Table of density of states near the Fermi level and volume per atom for crystals that contain scandium

The data cover 14 crystals that contain scandium. For each one the table gives the density of states near the Fermi level and volume per atom. We calculated them with PBE+D3(BJ), using GPAW 26.7.0.

<table>
<tr><th>crystal</th><th>DOS within 0.2 eV of the Fermi level (states/eV per atom)</th><th>volume per atom (Å³)</th></tr>
<tr><td>ScCuBr2F2 (P4mm)</td><td>0.16</td><td>18.517</td></tr>
<tr><td>ScNbS4 (P-6m2)</td><td>0.62</td><td>19.263</td></tr>
<tr><td>ScSe (rock salt)</td><td>0.59</td><td>19.586</td></tr>
<tr><td>ScNbS4 (P2/m)</td><td>0.13</td><td>19.750</td></tr>
<tr><td>ScNbAs2Cl2 (P-6m2)</td><td>0.64</td><td>19.817</td></tr>
<tr><td>ScNbSb2Cl2 (P-6m2)</td><td>0.76</td><td>22.066</td></tr>
<tr><td>ScNbSe4 (P2/m)</td><td>0.21</td><td>22.144</td></tr>
<tr><td>YScCl2 (P2/m)</td><td>1.11</td><td>24.749</td></tr>
<tr><td>ScTaTe2Se2 (P3m1)</td><td>0.65</td><td>24.761</td></tr>
<tr><td>ScSe (wurtzite)</td><td>1.71</td><td>25.861</td></tr>
<tr><td>ScVTe4 (P-6m2)</td><td>0.54</td><td>25.969</td></tr>
<tr><td>ScSe (zinc blende)</td><td>0.66</td><td>26.528</td></tr>
<tr><td>ScIn2AsP2 (P-6m2)</td><td>0.12</td><td>26.971</td></tr>
<tr><td>Sc2Bi2As3I3 (C2/m)</td><td>0.17</td><td>29.014</td></tr>
</table>

In this table, the volume per atom says little about the density of states near the Fermi level. Compare ScSe (wurtzite) (volume per atom 25.861 Å³, density of states near the Fermi level 1.71 states/eV per atom) with ScVTe4 (volume per atom 25.969 Å³, density of states near the Fermi level 0.54 states/eV per atom). The volume per atom is close, the density of states near the Fermi level is clearly different.